**Calculated density of states near the Fermi level and work function of films that contain carbon**

Calculations with RPBE in SIESTA yield the density of states near the Fermi level and work function of the 13 films that contain carbon in the table. All structures used here had previously been relaxed with PBE.

| crystal | crystal structure | film | DOS within 0.2 eV of the Fermi level (states/eV per atom) | work function (eV) |
|---|---|---|---|---|
| Ta6CN5(010) | Amm2 | 4.6 Å | 1.0 | 4.048 |
| TiMoC(11-20) | P3m1 | 4.5 Å | 0.8 | 2.932 |
| Ti4CS(100) | I-4m2 | 6.7 Å | 0.8 | 2.941 |
| YNi2B2C(100) | I4/mmm | 7.1 Å | 0.5 | 3.643 |
| ZrTi2C3(10-10) | P-3m1 | 11.0 Å | 0.5 | 3.339 |
| Nb2CN(100) | C2/m | 6.7 Å | 0.5 | 2.945 |
| Ta2NbC3(001) | Immm | 9.5 Å | 0.4 | 3.655 |
| Ta3CN2(010) | Amm2 | 13.8 Å | 0.4 | 4.065 |
| Zr2CN(010) | C2/m | 8.2 Å | 0.3 | 2.407 |
| CaAl2C2(110) | P2/m | 7.5 Å | 0.3 | 3.184 |
| HfNbC2(001) | – | 9 Å, Nb at the surface | 0.2 | 3.516 |
| ZrHfC2(001) | – | 9 Å, Zr at the surface | 0.2 | 3.325 |
| HfC(001) | rock salt | 11.6 Å | 0.1 | 3.742 |

Of the crystals listed, Ta3CN2(010) has the largest work function, at 4.065 eV, and Zr2CN(010) the smallest work function, at 2.407 eV. The work function does not follow the density of states near the Fermi level in any clear way here. Among the crystals, 3 contain tantalum. Their mean work function is 3.923 eV, that of the others 3.197 eV.